Using SevenNet-0+D3(BJ) in SevenNet, we computed the shear modulus, volume per atom and elastic constant C11 of 11 crystals of four elements. The table summarizes what came out.

```
crystal             shear modulus (GPa)  volume per atom (Å³)  C11 (GPa)
KNa4AuSb2 (R-3m)                   5.84                  27.5       42.2
Mg2Zn3Cd2Te7 (R3m)                11.75                  31.3       62.5
ZnBeCdTe3 (P3m1)                  12.02                  27.9       63.8
Al4Te2SeS (P3m1)                  13.47                  26.1       66.6
Mg2Zn3Cd2Se7 (R3m)                15.48                  25.3       78.1
Al4GaSb2P3 (R3m)                  22.20                  23.2      103.1
Al2GaInSe6 (R3)                   19.34                  21.9      116.7
Zn4SiSnO8 (F-43m)                 42.81                  10.9      202.9
YGa2InO6 (P-3m1)                  63.11                  12.2      232.7
La2YAlO6 (R-3)                    49.12                  13.1      248.8
ScGa2BiO6 (R3)                    62.09                  11.5      271.6
```

The largest volume per atom in the table belongs to Mg2Zn3Cd2Te7, and the smallest volume per atom belongs to Zn4SiSnO8. In most rows, a larger volume per atom is paired with a lower elastic constant C11. Treat this as a tendency, not a rule. When La2YAlO6 and Zn4SiSnO8 are compared, the tendency is reversed: La2YAlO6 has the larger volume per atom, 13.1 Å³ against 10.9 Å³, yet its elastic constant C11 is higher, 248.8 GPa against 202.9 GPa. For the 4 crystals that contain oxygen, the mean volume per atom comes to 11.9 Å³. For all others it comes to 26.2 Å³.